Here we give the work function and density of states near the Fermi level for 8 films with (001) faces. These are calculated values, obtained with WC in Quantum ESPRESSO. The crystal structures used here had been relaxed beforehand with PBE.

| crystal | crystal structure | film | work function (eV) | DOS within 0.2 eV of the Fermi level (states/eV per atom) |
|---|---|---|---|---|
| TaNb2C3(001) | Immm | 19.0 Å | 3.901 | 0.4 |
| CdNiO2(001) | – | 8 Å, Cd at the surface | 4.011 | 0.5 |
| WO2(001) | P4_2/mnm | 6.8 Å | 4.102 | 0.2 |
| AlGaSn(001) | – | 9 Å, Sn at the surface | 4.113 | 0.5 |
| Ni3Si2Ge(001) | – | 8 Å, Ge at the surface | 4.592 | 0.4 |
| WMo2(001) | Fmmm | 20.2 Å | 4.609 | 0.7 |
| Fe(001) | fcc | 8.7 Å | 4.809 | 1.0 |
| Rh(001) | fcc | 5.7 Å | 5.056 | 1.6 |

On the whole, the larger the work function, the higher the density of states near the Fermi level. Ni3Si2Ge(001) goes against the trend when set beside CdNiO2(001). Its work function is larger, 4.592 eV against 4.011 eV, while its density of states near the Fermi level is lower, 0.4 states/eV per atom against 0.5 states/eV per atom. WO2(001) and Rh(001) mark the lower and upper limits of the density of states near the Fermi level, with 0.2 states/eV per atom and 1.6 states/eV per atom respectively.